For 10 crystals that contain phosphorus, the electronic permittivity, mean nearest-neighbour distance and static permittivity given here were computed at the r2SCAN level using the unnamed plane-wave code. The mean atomic mass column follows from the formula of each crystal and is included for reference.

\begin{tabular}{lrrrrr}
\hline
crystal & structure & electronic relative permittivity & mean nearest-neighbour distance (Å) & static relative permittivity & mean atomic mass (u) \\
\hline
Cd2SiGeAsP3 & P1 & 10.74 & 2.36 & 13.2 & 61.67 \\
Ga2AsP & P-4m2 & 10.36 & 2.39 & 12.4 & 61.34 \\
Mg2GeSnAs3P & P1 & 9.46 & 2.45 & 11.8 & 61.96 \\
Ga6AsP5 & P3m1 & 9.46 & 2.37 & 11.4 & 54.01 \\
GaP & wurtzite & 9.19 & 2.36 & 11.1 & 50.35 \\
MgSiAsP & I2\_12\_12\_1 & 8.20 & 2.36 & 10.5 & 39.57 \\
Al2AsP & P3m1 & 7.76 & 2.40 & 9.9 & 39.96 \\
Al2AsP & P-4m2 & 7.75 & 2.40 & 9.8 & 39.96 \\
B2AsP & P-4m2 & 9.08 & 2.00 & 9.2 & 31.88 \\
InPSe2S2 & C2 & 5.68 & 2.18 & 9.0 & 61.31 \\
\hline
\end{tabular}

Taken as a whole, the entries with a higher electronic permittivity also show a higher static permittivity in most cases. B2AsP and Al2AsP (P3m1) run counter to this tendency. B2AsP has the higher electronic permittivity of the two, 9.08 against 7.76, but a lower static permittivity, 9.2 against 9.9. Replacing one element by the next one down its group does not change the electronic permittivity in a single direction: B2AsP 9.08, Al2AsP (P-4m2) 7.75, Ga2AsP 10.36.

These results do not indicate whether every crystal listed can be made. Some of them exist only on paper.